Calculations with r2SCAN+D3(BJ)-ATM in the unnamed code were carried out for 7 crystals that contain lanthanum, and the resulting transverse speed of sound and Poisson's ratio are tabulated below. No calculation is needed for the mean atomic mass, which is determined by the formula of each crystal.

\begin{tabular}{lrrr}
\hline
crystal & transverse speed of sound (km/s) & mean atomic mass (u) & Poisson's ratio \\
\hline
La2YAl3O9 (P-3m1) & 4.8 & 39.44 & 0.227 \\
KLaHf2O6 (P4/mmm) & 3.6 & 63.10 & 0.267 \\
LaTaSi2O8 (I-4m2) & 3.5 & 42.00 & 0.337 \\
LaTaSiGeO8 (I-4m2) & 3.5 & 45.71 & 0.330 \\
LaTaGe2O8 (I-4m2) & 3.2 & 49.43 & 0.339 \\
La3Te2S (I4/mmm) & 2.2 & 117.33 & 0.295 \\
LaGaAu (P6\_3/mmc) & 2.0 & 135.20 & 0.295 \\
\hline
\end{tabular}

On the whole, a higher transverse speed of sound is accompanied by a lower mean atomic mass, though some exceptions occur. Exceptions do occur. For KLaHf2O6, a transverse speed of sound of 3.6 km/s is found together with a mean atomic mass of 63.10 u, and for LaTaSi2O8, a transverse speed of sound of 3.5 km/s together with a mean atomic mass of 42.00 u. Thus KLaHf2O6 has the higher transverse speed of sound, but its mean atomic mass is higher. At one end of the range lies La2YAl3O9, whose transverse speed of sound of 4.8 km/s is the highest in the table. At the other end lies LaGaAu, with 2.0 km/s.